### Volume per atom, density and formation energy across crystals of space group Amm2

For 11 crystals of space group Amm2, the volume per atom, density and formation energy were computed at the PBEsol level with VASP 6.6.1. The table gives the results.

| crystal | volume per atom (Å³) | density (g/cm³) | formation energy (eV/atom) |
|---|---|---|---|
| WMo5C6 | 10.20 | 10.0 | −0.23 |
| TaW2MoC4 | 10.52 | 13.7 | −0.23 |
| Fe6CoPd | 11.71 | 8.9 | 0.05 |
| Ti3Ga2Pt3B | 14.11 | 11.5 | −0.61 |
| CoPd3Ge2 | 14.39 | 10.1 | −0.14 |
| Ag3Ru3Mo2 | 14.97 | 11.4 | 0.38 |
| ZrHfAl2Ni2 | 15.39 | 7.9 | −0.66 |
| Sc3CdAg2Sn3 | 21.16 | 7.1 | −0.48 |
| CaCdPtSn | 21.92 | 8.8 | −0.70 |
| AlGa2InAs4 | 24.09 | 5.0 | −0.29 |
| ZnHgTeSe | 24.85 | 7.9 | −0.14 |

In most pairs of crystals, the one with the larger volume per atom has the lower density. Ti3Ga2Pt3B and WMo5C6 go against this tendency. Ti3Ga2Pt3B has the larger volume per atom (14.11 Å³ against 10.20 Å³), yet its density, 11.5 g/cm³, is higher than that of WMo5C6, 10.0 g/cm³. For Ti3Ga2Pt3B, the larger volume per atom is outweighed by heavier atoms. Its mean atomic mass is 97.68 u, compared with 61.30 u for WMo5C6, which makes Ti3Ga2Pt3B the denser of the two.